**On the Poisson's ratio and shear modulus of crystals that contain magnesium**

Here I collect 10 crystals that contain magnesium together with their Poisson's ratio and shear modulus. All values come from my own r2SCAN+D4 calculations in VASP 6.6.1.

```
crystal             Poisson's ratio  shear modulus (GPa)
MgHgTe2 (P3m1)                0.353                13.05
MgCdHg2Te3S (Pm)              0.358                13.69
MgCl2 (P-4m2)                 0.282                 7.72
Mg4Te3Se (P3m1)               0.346                14.05
MgCl2 (R-3m)                  0.252                13.14
MgSe (zinc blende)            0.345                17.71
MgCl2 (CdI2 type)             0.245                14.32
MgHgSe2 (P3m1)                0.368                14.73
Mg3CdTe3S (Pmm2)              0.342                15.29
MgO (zinc blende)             0.324                52.04
```

I find the highest shear modulus for MgO, at 52.04 GPa, and the lowest for MgCl2 (P-4m2), at 7.72 GPa. Here shear modulus and Poisson's ratio do not follow each other in any obvious way.